**A table of minimum direct gap, electron affinity and ionisation energy for films with (010) faces that contain nitrogen**

Here we present minimum direct gap, electron affinity and ionisation energy for 18 films with (010) faces that contain nitrogen, all calculated with HSE06 in VASP. Before the calculations, the structures were relaxed using PBE.

```
crystal,crystal structure,film,minimum direct gap (eV),electron affinity (eV),ionisation energy (eV)
Ge2N2O(010),Cmc2_1,8.8 Å,2.9,4.485,7.430
SiGeN2O(010),Cm,4.5 Å,1.9,5.245,7.114
ZnSiN2(010),Pna2_1,9.5 Å,4.0,3.152,6.939
ZrSiN2O(010),Cc,8.6 Å,3.7,3.077,6.745
Si2GeN4(010),P2_1/m,7.5 Å,2.1,4.587,6.650
MgSiN2(010),Pna2_1,16.2 Å,4.5,2.109,6.365
AlAuC2N4(010),C2/m,7.9 Å,3.5,2.783,6.330
AlBN2(010),–,"10 Å, Al at the surface",3.3,2.784,6.005
GeSnN2(010),Ima2,7.8 Å,2.6,3.096,5.068
AlGa2As2N(010),Imm2,7.7 Å,0.9,3.973,4.877
Lu2YSc3In3N9(010),–,"7 Å, Lu at the surface",2.5,2.376,4.634
YScInN3(010),–,"7 Å, Y at the surface",2.5,2.182,4.466
Sc4AlInN6(010),Cmmm,20.2 Å,1.5,2.919,4.426
Sc2BiN3(010),Immm,4.8 Å,2.9,1.419,4.154
YSc2N3(010),Immm,7.0 Å,1.2,2.660,3.906
YSc2AlN4(010),C2/m,8.0 Å,1.8,2.100,3.895
La2YSc3In3N9(010),–,"7 Å, La at the surface",2.4,1.732,3.876
La2YSc2InN6(010),–,"7 Å, La at the surface",1.1,1.487,2.562
```

The electron affinity and the ionisation energy broadly rise together: where the electron affinity is larger, the ionisation energy is mostly higher. Sc4AlInN6(010) and MgSiN2(010) go against this trend: Sc4AlInN6(010) has the larger electron affinity of the two (2.919 eV against 2.109 eV), yet its ionisation energy is lower (4.426 eV against 6.365 eV). The electron affinity hardly separates MgSiN2(010) (2.109 eV) from YSc2AlN4(010) (2.100 eV), whereas the ionisation energy does (6.365 eV versus 3.895 eV).